Point defects in crystals that contain arsenic: defect formation energy and outward shift of the neighbours

For 18 point defects in crystals that contain arsenic, defect formation energy and outward shift of the neighbours were calculated with PBEsol, using GPAW 26.7.0. The table gives the results.

```
crystal	crystal structure	defect	defect formation energy (eV)	mean outward shift of neighbours (Å)
TaNbAsP	Cm	P-on-As antisite (next to 2 Nb and 4 Ta), cell of 24 atoms	-0.8	-0.04
GaAlAs2	Cm	Al-on-Ga antisite (site 2 of 4), cell of 32 atoms	-0.3	-0.01
Al2AsP	R3m	P-on-As antisite, +4.5% biaxial strain in the (0001) plane, cell of 28 atoms	-0.2	-0.06
GaInAs2	Cm	In-on-Ga antisite (site 1 of 3), cell of 24 atoms	0.3	0.11
Al2In4SbAs5	Cm	Sb-on-As antisite (site 4 of 5), cell of 36 atoms	0.5	0.13
KZn4As3	P4/mmm	Zn-on-As antisite (8-fold site), cell of 32 atoms	0.8	-0.13
Al2In2SbAs3	R3m	Al-on-Sb antisite, cell of 32 atoms	1.0	-0.11
BeGeAsP	R3m	As-on-Ge antisite, cell of 28 atoms	1.0	0.06
Ge3As4	P31c	As vacancy (site 3 of 4), cell of 27 atoms	1.0	-0.22
Ga3Bi2As	Imm2	Ga-on-As antisite, cell of 30 atoms	1.1	-0.03
Ga4SbAs3	P-43m	Ga-on-Sb antisite, cell of 32 atoms	1.5	-0.13
BAs	zinc blende	B-on-As antisite, cell of 32 atoms	2.5	-0.25
AlGa2As3	Cmc2_1	Al-on-As antisite (next to 1 Al and 3 Ga), cell of 24 atoms	2.6	0.04
AlInAsP	Pmm2	Al-on-As antisite, cell of 32 atoms	3.0	0.03
AlGa4InAs6	P3m1	As vacancy (site 1 of 6), cell of 35 atoms	3.1	-0.29
Ga3InAs4	Amm2	Ga vacancy (site 2 of 2), cell of 31 atoms	3.2	-0.25
Ca3Ag3AsP2	P-6	Ca vacancy, cell of 26 atoms	3.9	-0.04
B2AsP	P-4m2	As vacancy, cell of 31 atoms	5.3	0.05
```

Across these crystals, defect formation energy does not follow outward shift of the neighbours in any clear way. The Sb-on-As antisite in Al2In4SbAs5 has the largest outward shift of the neighbours in the table, 0.13 Å. The As vacancy in AlGa4InAs6 has the smallest, −0.29 Å.